**Crystals that contain oxygen: electronic permittivity and maximum zone-centre phonon frequency without LO shift**

Using PBEsol in Quantum ESPRESSO, the electronic permittivity and maximum zone-centre phonon frequency without LO shift were calculated for 14 crystals that contain oxygen, and the results are tabulated below.

| crystal | structure | electronic relative permittivity | max. phonon at Γ, no LO shift (cm⁻¹) |
|---|---|---|---|
| Li2SiO3 | Cmc2_1 | 2.701 | 1017 |
| CO2 | P4_32_12 | 3.301 | 1239 |
| Sr2TiSnO6 | I4/m | 4.980 | 786 |
| Ba2TaBiO6 | R-3 | 5.625 | 764 |
| Ba2LaTaO6 | Pmm2 | 4.208 | 783 |
| Sb2O3 | Pccn | 5.633 | 654 |
| KNbO3 | R3m | 5.563 | 567 |
| CsO | P-62m | 3.402 | 848 |
| MgZnO2 | Pm | 3.870 | 594 |
| KNaTa2O6 | Amm2 | 5.335 | 876 |
| SiO2 | Pna2_1 | 2.250 | 1179 |
| SiO2 | rutile | 3.479 | 932 |
| HfTiO4 | F-43m | 2.682 | 987 |
| HfTiO4 | I-4m2 | 5.342 | 681 |

The highest maximum zone-centre phonon frequency without LO shift belongs to CO2 and the lowest maximum zone-centre phonon frequency without LO shift to KNbO3. The electronic permittivity and the maximum zone-centre phonon frequency without LO shift broadly run in opposite directions: crystals with a higher electronic permittivity generally have a lower maximum zone-centre phonon frequency without LO shift. Ba2TaBiO6 and MgZnO2 run against this: Ba2TaBiO6 has the higher electronic permittivity (5.625 against 3.870), yet its maximum zone-centre phonon frequency without LO shift is higher, 764 cm⁻¹ against 594 cm⁻¹. Splitting the table, the 3 crystals that contain silicon give a mean maximum zone-centre phonon frequency without LO shift of 1043 cm⁻¹, and the rest give 798 cm⁻¹.

Not all of these crystals need be makeable, as calculations of this kind do not show that, and some exist only on paper.